Densities of crystals that contain zirconium

Calculations with RPBE in VASP give the densities of the 14 crystals that contain zirconium listed here. The column for mean atomic mass is derived from the formula rather than from the calculations.

\begin{tabular}{lrr}
\hline
crystal & mean atomic mass (u) & density (g/cm³) \\
\hline
ZrB2 (P6/mmm) & 37.6 & 6.0 \\
ZrSiS (P4/nmm) & 50.5 & 4.8 \\
BaZrO3 (cubic perovskite) & 55.3 & 5.9 \\
ZrReF (P-6m2) & 98.8 & 10.4 \\
ZrN (rock salt) & 52.6 & 7.1 \\
ZrCu (rock salt) & 77.4 & 6.5 \\
ZrNi3 (P6/mmm) & 66.8 & 6.6 \\
ZrReH (P4/nmm) & 92.8 & 11.4 \\
Zr3Ge (Fm-3m) & 86.6 & 6.9 \\
ZrO2 (fluorite) & 41.1 & 6.0 \\
ZrB (P4/mmm) & 51.0 & 4.8 \\
ZrSiO4 (I4\_1/amd) & 30.6 & 4.4 \\
ZrB (rock salt) & 51.0 & 5.6 \\
BaZrB3 (cubic perovskite) & 52.2 & 4.1 \\
\hline
\end{tabular}

The highest density in the table belongs to ZrReH (11.4 g/cm³), the lowest to BaZrB3 (4.1 g/cm³). Crystals with a higher density tend to have a higher mean atomic mass as well. ZrB2 and BaZrB3 go against this tendency. The density of ZrB2 is higher (6.0 g/cm³ against 4.1 g/cm³), while its mean atomic mass is lower: 37.6 u against 52.2 u. BaZrB3 is less dense than ZrB2 even though its atoms are heavier. The reason is the volume per atom, which is 21.0 Å³ for BaZrB3 and 10.4 Å³ for ZrB2. Since density is mean atomic mass divided by this volume, the larger volume outweighs the heavier atoms. Of the crystals listed, 4 contain boron. Their mean density is 5.1 g/cm³, while that of the others is 7.0 g/cm³.